For this exercise we take 11 films that contain silicon and tabulate their mean nearest-neighbour distance and work function, values that were calculated with r2SCAN+rVV10 using the unnamed plane-wave code.

| crystal | crystal structure | film | mean nearest-neighbour distance (Å) | work function (eV) |
|---|---|---|---|---|
| TiSi(100) | Cmmm | 9.0 Å | 2.631 | 3.9 |
| Pt2SiGe(010) | P2_1/m | 7.3 Å | 2.392 | 4.9 |
| ThCoSi3(100) | I4mm | 12.4 Å | 2.398 | 4.0 |
| NiRuSi4(101) | P4/mmm | 12.7 Å | 2.302 | 5.2 |
| CoNi2Si6(100) | Immm | 5.7 Å | 2.292 | 5.1 |
| CoAuSi2(100) | Pmn2_1 | 3.5 Å | 2.214 | 4.9 |
| NiPdSi2(100) | Pmn2_1 | 8.5 Å | 2.292 | 4.9 |
| NiPtSi2(010) | Pmc2_1 | 5.8 Å | 2.298 | 4.8 |
| Ni2PtIrSi4(010) | – | 12 Å, Pt at the surface | 2.316 | 4.7 |
| SiC2(11-20) | P3m1 | 7.3 Å | 1.662 | 4.9 |
| ZrNi2Si2(100) | I4/mmm | 9.3 Å | 2.339 | 4.7 |

The work function is largest for NiRuSi4(101), at 5.2 eV, and smallest for TiSi(100), at 3.9 eV. There is a general tendency for the mean nearest-neighbour distance to be smaller in crystals whose work function is larger, even if not every pair follows it. NiRuSi4(101) and CoAuSi2(100) go against this tendency. NiRuSi4(101) has the larger work function (5.2 eV against 4.9 eV), yet its mean nearest-neighbour distance is larger: 2.302 Å against 2.214 Å. If we split the table, the 6 crystals that contain nickel come to a mean work function of 4.9 eV, and the remaining ones to 4.5 eV.